The distance to the site's neighbours and change in volume per atom of point defects in crystals that contain sulfur

For 20 point defects in crystals that contain sulfur, the distance to the site's neighbours and change in volume per atom were calculated with rev-vdW-DF2 using CP2K, and the results are collected in the following table.

```
crystal,crystal structure,defect,mean distance to neighbours (Å),change in volume (%)
WS2,R3m,25% V,2.367,-2.21
SnS2,P6_3mc,"Lu-doped, cell of 24 atoms",2.662,-1.17
Pb3TeSeS,P3m1,"Sb-doped, cell of 24 atoms",3.192,-1.02
TaMoSe2S2,P-6m2,"P-doped, −3% biaxial strain in the (0001) plane, cell of 24 atoms",2.435,-0.97
HfSnTe2S2,Imma,"Sb-doped, cell of 24 atoms",3.023,-0.55
NbWTe2S2,P-6m2,12.5% P,2.475,-0.51
Pt3Se5S,P3m1,5% Sb,2.679,0.14
Sn4PbTe4S,I4/mmm,25% Sb,3.185,0.28
ZrHfS4,P2/m,"Cl-doped, +2% biaxial strain in the (100) plane, cell of 24 atoms",2.734,0.38
BiSI,Pnma,"Hf-doped, cell of 24 atoms",2.429,1.01
Mo6SbS8,R-3,6.25% Cl,2.566,1.04
Mo4TeSe3S4,Pm,25% Nb,2.491,1.16
NbSnSeS3,P3m1,16.7% Cl,2.643,1.39
PbS,rock salt,"Br-doped, cell of 32 atoms",3.191,1.52
Ge3SnSe3S,Pm,16.7% Sb,2.925,1.58
WMoS4,P-6m2,25% Cl,2.573,1.69
NbS2,R3m,8.33% Sb,2.671,2.09
TaWSeS3,P3m1,"Sb-doped, cell of 24 atoms",2.809,2.58
MoS2,P6_3/mmc,25% Hf,2.496,4.65
Bi2S2O,P4/nmm,25% Te,3.109,9.78
```

The largest distance to the site's neighbours in the table belongs to Sb-doped Pb3TeSeS (3.192 Å), while WS2 with 25% V has the smallest (2.367 Å). Sorting the crystals by distance to the site's neighbours reveals no consistent pattern in their change in volume per atom. Little separates NbWTe2S2 with 12.5% P and MoS2 with 25% Hf in distance to the site's neighbours (2.475 Å and 2.496 Å), but their change in volume per atom clearly differs, at −0.51 % and 4.65 % respectively.